Formation energy and mean nearest-neighbour distance of crystals of space group Cm that contain tin

The table lists the formation energy and mean nearest-neighbour distance of 10 crystals of space group Cm that contain tin, calculated with PBE in the unnamed plane-wave code. Unlike the other columns, the mean atomic mass is not calculated but taken from the formula.

| crystal | mean atomic mass (u) | formation energy (eV/atom) | mean nearest-neighbour distance (Å) |
|---|---|---|---|
| Si3Ge3Sn2 | 67 | 0.158 | 2.477 |
| SiGe3Sn4 | 90 | 0.150 | 2.609 |
| Si2GeSn5 | 90 | 0.107 | 2.667 |
| SiGe3Sn2 | 81 | 0.060 | 2.525 |
| Si7Ge4Sn | 50 | 0.057 | 2.409 |
| Sn5SbAs6 | 97 | 0.017 | 2.704 |
| SiGeSnN4 | 39 | -0.085 | 1.946 |
| Sn4TeSe2S5 | 77 | -0.308 | 2.657 |
| NiSnBi2O6 | 69 | -1.120 | 2.046 |
| Mg2SiGeSn2O10 | 34 | -1.972 | 1.912 |

The values of mean nearest-neighbour distance span from 2.704 Å for Sn5SbAs6 down to 1.912 Å for Mg2SiGeSn2O10. The mean atomic mass and the mean nearest-neighbour distance tend to rise together across the table. SiGe3Sn4 and Sn4TeSe2S5 are one exception to this tendency: SiGe3Sn4 has the higher mean atomic mass (90 u against 77 u), yet its mean nearest-neighbour distance is smaller (2.609 Å against 2.657 Å).